Table of formation energy, volume per atom, density and band gap for crystals of three elements

We computed the formation energy, volume per atom, density and band gap of 11 crystals of three elements at the r2SCAN+rVV10 level in the unnamed code, and the table gathers the values.

| crystal | formation energy (eV/atom) | volume per atom (Å³) | density (g/cm³) | band gap (eV) |
|---|---|---|---|---|
| ZnCd5O6 (P31m) | -1.267 | 15.24 | 6.57 | 0.2 |
| Ta2CN (Cmc2_1) | -0.888 | 11.03 | 14.60 | 0.0 |
| ZrNi2Si2 (I4/mmm) | -0.860 | 13.47 | 6.53 | 0.0 |
| AlCuPd2 (I4/mmm) | -0.642 | 13.43 | 9.37 | 0.0 |
| NbNi2Si2 (I4/mmm) | -0.613 | 12.68 | 6.98 | 0.0 |
| TaNi2Si2 (I4/mmm) | -0.526 | 12.57 | 9.37 | 0.0 |
| In4SeS (P-3m1) | -0.413 | 25.56 | 6.18 | 0.0 |
| GaIn6P7 (R3) | -0.371 | 24.63 | 4.70 | 1.2 |
| Sb4SeS (P-3m1) | -0.107 | 27.49 | 6.02 | 0.0 |
| As4SeS (P-3m1) | -0.029 | 21.54 | 5.28 | 0.0 |
| InB2N3 (P-6m2) | 0.051 | 11.45 | 4.31 | 0.0 |

The density and the formation energy largely run against each other here: a higher density usually comes with a lower formation energy. One exception is given by TaNi2Si2 and ZrNi2Si2: the density is higher for TaNi2Si2 (9.37 g/cm³) than for ZrNi2Si2 (6.53 g/cm³), while the formation energy is higher for TaNi2Si2 (-0.526 eV/atom) than for ZrNi2Si2 (-0.860 eV/atom). The 3 crystals that contain selenium have a mean formation energy of -0.183 eV/atom, compared with -0.639 eV/atom for the rest. Looking at the formation energy, the largest value belongs to InB2N3 (0.051 eV/atom) and the smallest to ZnCd5O6 (-1.267 eV/atom).